**Calculated density, net spin moment per atom and volume per atom of crystals that contain aluminium**

We calculated the density, net spin moment per atom and volume per atom of 12 crystals that contain aluminium with PBEsol, using VASP 6.6.1, and collect the results in the table below. Unlike the other columns, the mean atomic mass does not result from the calculations and is obtained from the formula alone.

```
crystal          structure  density (g/cm³)  mean atomic mass (u)  net moment per atom (μB)  volume per atom (Å³)
Ti2MnAl2FeNi2        P-4m2            6.438                  47.2                     0.067                12.184
Al4Co2Ni                Cm            5.561                  40.6                     0.088                12.135
AlCo2          cubic Laves            6.862                  48.3                     0.767                11.683
ScAl3Cu2O8            R-3m            4.533                  27.2                     0.143                 9.968
VAl3O6                 R-3            4.255                  22.8                     0.200                 8.894
MnAlNi2            Heusler            7.100                  49.8                     1.005                11.653
V2AlGaO6                R3            5.137                  29.5                     0.400                 9.522
Al2CuPtRu2           P-4m2            8.859                  85.8                     0.192                16.081
MnAlRu2            Heusler            9.181                  71.0                     0.000                12.845
Al4Co2NiIr          P4/mmm            8.243                  59.6                     0.094                12.004
LaMn4Al8            I4/mmm            4.756                  44.2                     0.655                15.429
YTiAl2O6               R32            4.923                  28.7                     0.100                 9.671
```

Values of the volume per atom span the interval between 8.894 Å³, found for VAl3O6, and 16.081 Å³, found for Al2CuPtRu2. The mean atomic mass and the volume per atom are positively correlated: where the mean atomic mass is higher, the volume per atom is usually larger too. Comparing Al4Co2NiIr and LaMn4Al8 shows a deviation from this behaviour, since Al4Co2NiIr combines a higher mean atomic mass (59.6 u against 44.2 u) with a volume per atom that is smaller (12.004 Å³ against 15.429 Å³). Averaged over the 4 crystals that contain oxygen, the volume per atom is 9.514 Å³, against 13.002 Å³ for the others.